# Calculated band gaps of crystals of space group Imm2

Below are 9 crystals of space group Imm2 with their band gaps, calculated with PBE+D3(BJ) using GPAW. The structures come from an earlier relaxation with PBEsol. Unlike the other columns, the mean atomic mass needs no calculation. The formula gives it.

| crystal | mean atomic mass (u) | band gap (eV) |
|---|---|---|
| Zn3SeS2 | 57 | 1.8 |
| AlGa2AsP2 | 51 | 1.5 |
| AlIn2P3 | 58 | 1.4 |
| ZnCd2SeS2 | 72 | 1.1 |
| AlGa2Sb3 | 89 | 0.5 |
| GaIn4Sb5 | 114 | 0.0 |
| GaIn2BiSb2 | 125 | 0.0 |
| GaIn2Sb2As | 103 | 0.0 |
| GaIn4Sb3N2 | 92 | 0.0 |

Ordering the crystals by rising mean atomic mass puts them roughly in order of falling band gap. Compare Zn3SeS2 and AlGa2AsP2. The mean atomic mass is 57 u for Zn3SeS2 and 51 u for AlGa2AsP2, so Zn3SeS2 has the higher mean atomic mass. Still, its band gap of 1.8 eV is larger than the 1.5 eV of AlGa2AsP2. The mean band gap is 0.1 eV among the 5 crystals that contain antimony and 1.4 eV among the others.